Here are 13 point defects in crystals that contain tin with their defect formation energy, maximum shift of a host atom and outward shift of the neighbours. None of these numbers were measured. They come from SevenNet-l3i5 calculations run in SevenNet 0.13.0.

| crystal | crystal structure | defect | defect formation energy (eV) | max. shift of a host atom (Å) | mean outward shift of neighbours (Å) |
|---|---|---|---|---|---|
| Rb2Sn2O3 | R-3m | O vacancy, cell of 27 atoms | 3.690 | 0.214 | -0.212 |
| Si5Ge6Sn | Pm | Ge vacancy (site 5 of 6), cell of 23 atoms | 2.606 | 0.350 | -0.266 |
| Si3SnC4 | P-43m | Sn-on-Si antisite, cell of 64 atoms | 2.450 | 0.207 | 0.207 |
| SiGeSnN4 | P2_1/m | Ge-on-Si antisite, cell of 28 atoms | 2.154 | 0.104 | 0.087 |
| Mg2SnS3 | Immm | S vacancy (site 1 of 2), cell of 29 atoms | 2.139 | 0.698 | -0.061 |
| Ca2Ge2Sn | P4/mbm | Sn-on-Ca antisite, cell of 30 atoms | 1.840 | 0.053 | 0.003 |
| Ge15Sn | P3m1 | Ge vacancy (site 4 of 15), cell of 47 atoms | 1.633 | 0.539 | -0.396 |
| SiGe3Sn2 | P3m1 | Sn vacancy (site 2 of 2), cell of 23 atoms | 1.289 | 0.394 | -0.364 |
| CuAg5Sn2 | Pmm2 | Sn vacancy (site 1 of 2), cell of 31 atoms | 1.012 | 0.203 | -0.067 |
| TiSnPb2O6 | R3m | Sn-on-Pb antisite (site 1 of 2), cell of 30 atoms | 0.392 | 0.065 | -0.049 |
| Cu2AuSn | Amm2 | Sn vacancy (site 2 of 2), cell of 31 atoms | 0.339 | 1.737 | -0.280 |
| Cu6GeSn | Pmm2 | Cu vacancy (site 4 of 4), cell of 31 atoms | 0.280 | 0.072 | -0.024 |
| Mg2SiSnN4 | I-4 | Si-on-Sn antisite, cell of 32 atoms | -2.616 | 0.276 | -0.270 |

Crystals with a larger outward shift of the neighbours mostly have a smaller maximum shift of a host atom. The rule is not strict, though. The Sn-on-Si antisite in Si3SnC4 and the Sn-on-Pb antisite in TiSnPb2O6 go against the trend. The outward shift of the neighbours is 0.207 Å for the Sn-on-Si antisite in Si3SnC4 and -0.049 Å for the Sn-on-Pb antisite in TiSnPb2O6. But the maximum shift of a host atom is 0.207 Å for the Sn-on-Si antisite in Si3SnC4 and 0.065 Å for the Sn-on-Pb antisite in TiSnPb2O6, so it is larger for the Sn-on-Si antisite in Si3SnC4. At the top for maximum shift of a host atom stands the Sn vacancy in Cu2AuSn, with 1.737 Å. At the bottom stands the Sn-on-Ca antisite in Ca2Ge2Sn, with 0.053 Å. These are neutral defects. The energies count atoms as coming from, or going to, the pure elements.